## Calculated volume per atom and density of crystals of space group Cmmm that contain phosphorus

Using MACE-MPA-0 in MACE, we obtained the volume per atom and density of 7 crystals of space group Cmmm that contain phosphorus. The table shows them. The mean atomic mass comes from the chemical formula, not from the calculations.

```
crystal    mean atomic mass (u)  volume per atom (Å³)  density (g/cm³)
InPO4                      35.0                  10.3            5.639
BiPSe2O2                   71.6                  19.4            6.125
TaNb2P3                    76.6                  15.9            8.024
BaNi2AsP                   72.1                  19.4            6.158
ScPO4                      23.3                   9.7            3.985
Sr2ZrHfP4                  71.1                  22.9            5.160
BiPO4                      50.7                  12.1            6.959
```

The volume per atom ranges from 9.7 Å³ for ScPO4 to 22.9 Å³ for Sr2ZrHfP4. Volume per atom and mean atomic mass mostly rise together. A larger volume per atom usually comes with a higher mean atomic mass. Sr2ZrHfP4 and TaNb2P3 go against this trend. The volume per atom of Sr2ZrHfP4 is larger (22.9 Å³ against 15.9 Å³). Yet its mean atomic mass is lower: 71.1 u against 76.6 u.